# Crystals that contain germanium: calculated minimum optical phonon frequency, maximum zone-centre phonon frequency without LO shift, band gap and mean nearest-neighbour distance

For each of 7 crystals that contain germanium, we calculated the minimum optical phonon frequency, maximum zone-centre phonon frequency without LO shift, band gap and mean nearest-neighbour distance with rSCAN, using GPAW.

```
crystal,min. optical phonon at Γ (cm⁻¹),"max. phonon at Γ, no LO shift (cm⁻¹)",band gap (eV),mean nearest-neighbour distance (Å)
GeTe (R3m),109.23,161.0,0.60,2.81
HfPdGe (half-Heusler),170.11,204.5,0.67,2.64
TiPdGe (half-Heusler),204.54,249.7,0.75,2.56
TiNiGe (half-Heusler),246.09,288.3,0.75,2.43
Si3Ge5 (P-43m),95.88,411.4,0.63,2.41
SiGe (wurtzite),77.38,415.9,0.66,2.40
SiGe (Pmma),108.52,486.9,0.59,2.39
```

Crystals with a higher minimum optical phonon frequency tend to have a larger band gap as well, though not without exceptions. GeTe goes against the trend when set beside SiGe (wurtzite). Its minimum optical phonon frequency is higher, 109.23 cm⁻¹ against 77.38 cm⁻¹, while its band gap is smaller, 0.60 eV against 0.66 eV. Averaged over the 3 crystals that contain silicon, the band gap is 0.63 eV. For the remaining crystals the mean is 0.69 eV.